The table lists maximum zone-centre phonon frequency without LO shift and elastic constant C13 for 6 crystals that contain platinum. All values were calculated with PET-OMat-S in UPET 0.3.1.

\begin{tabular}{lrrr}
\hline
crystal & structure & max. phonon at Γ, no LO shift (cm⁻¹) & C13 (GPa) \\
\hline
Al2CoPt & P4/mmm & 406 & 163 \\
PdPtSi & P-62m & 386 & 153 \\
Co6Pt2SiGe3 & P3m1 & 349 & 119 \\
VCrCd2Pt2 & R3m & 191 & 101 \\
CoPd6Pt & R-3m & 195 & 100 \\
LuPtSn2 & P4/mmm & 163 & 72 \\
\hline
\end{tabular}

Of the crystals in the table, Al2CoPt has the highest elastic constant C13, at 163 GPa. The lowest elastic constant C13 belongs to LuPtSn2, at 72 GPa. A higher elastic constant C13 mostly goes with a higher maximum zone-centre phonon frequency without LO shift. This is a tendency, not a strict rule. The tendency fails for VCrCd2Pt2 and CoPd6Pt. The elastic constant C13 is 101 GPa for VCrCd2Pt2 and 100 GPa for CoPd6Pt. The maximum zone-centre phonon frequency without LO shift is 191 cm⁻¹ for VCrCd2Pt2 and 195 cm⁻¹ for CoPd6Pt, so that of VCrCd2Pt2 is lower.